Using CP2K 2026.2 with PBE, I obtained density of states near the Fermi level, Fermi velocity and density for 9 elemental crystals. These are listed in the table.

\begin{tabular}{lrrr}
\hline
crystal & DOS within 0.2 eV of the Fermi level (states/eV per atom) & mean Fermi velocity (×10⁵ m/s) & density (g/cm³) \\
\hline
Sb (fcc) & 0.72 & 13.34 & 7.18 \\
V (bcc) & 1.80 & 3.92 & 6.25 \\
Ru (fcc) & 1.11 & 6.72 & 12.11 \\
Pd (I4/mmm) & 1.61 & 3.90 & 11.32 \\
Cr (fcc) & 1.86 & 3.12 & 7.30 \\
Ti (fcc) & 1.72 & 3.43 & 4.57 \\
Zn (P6/mmm) & 0.32 & 13.00 & 6.89 \\
Mn (fcc) & 1.53 & 3.98 & 8.36 \\
S (Pm-3m) & 0.46 & 14.71 & 3.10 \\
\hline
\end{tabular}

Of all the crystals, Ru has the highest density, at 12.11 g/cm³, and S has the lowest, at 3.10 g/cm³. Comparing the density with the Fermi velocity, I find no consistent pattern. I obtain almost equal densities for Sb and Cr, 7.18 g/cm³ and 7.30 g/cm³, yet a Fermi velocity of 13.34 ×10⁵ m/s for Sb and 3.12 ×10⁵ m/s for Cr.